# Computed formation energy, volume per atom and density of crystals that contain phosphorus

For 9 crystals that contain phosphorus, the following table gives the formation energy, volume per atom and density. These values come from calculations with SevenNet-l3i5, carried out in SevenNet.

\begin{tabular}{lrrrr}
\hline
crystal & structure & formation energy (eV/atom) & volume per atom (Å³) & density (g/cm³) \\
\hline
In4AsP3 & Amm2 & -0.23 & 27.194 & 4.787 \\
Ga4Sb2AsP & P1 & -0.23 & 25.642 & 5.086 \\
Na4Zn4Sb2AsP & I4mm & -0.36 & 22.445 & 4.333 \\
Ga4AsP3 & P-43m & -0.40 & 21.423 & 4.329 \\
Cu2PBr & R3m & 0.02 & 20.347 & 4.855 \\
NbP & P6\_3/mmc & -0.65 & 19.554 & 5.260 \\
Ag6AsPO8 & P23 & -0.85 & 14.755 & 6.197 \\
Ga4PN3 & Pm & -0.25 & 13.505 & 5.408 \\
Co2AsP & Pmn2\_1 & -0.47 & 12.400 & 7.491 \\
\hline
\end{tabular}

Of all the crystals in the table, In4AsP3 has the largest volume per atom, at 27.194 Å³, whereas Co2AsP has the smallest volume per atom, at 12.400 Å³. As a tendency, the crystals whose volume per atom is larger show a lower density, even if a few do not fit. In4AsP3 and Ga4AsP3 run against this tendency. In4AsP3 has the larger volume per atom (27.194 Å³ against 21.423 Å³), while its density of 4.787 g/cm³ is higher than the 4.329 g/cm³ of Ga4AsP3. In4AsP3 is the denser of the two even though its volume per atom is larger. The reason is that its atoms are heavier on average, with a mean atomic mass of 78.4 u against 55.8 u for Ga4AsP3. Since density is the mean atomic mass divided by the volume per atom, the heavier atoms more than make up for the extra room they take.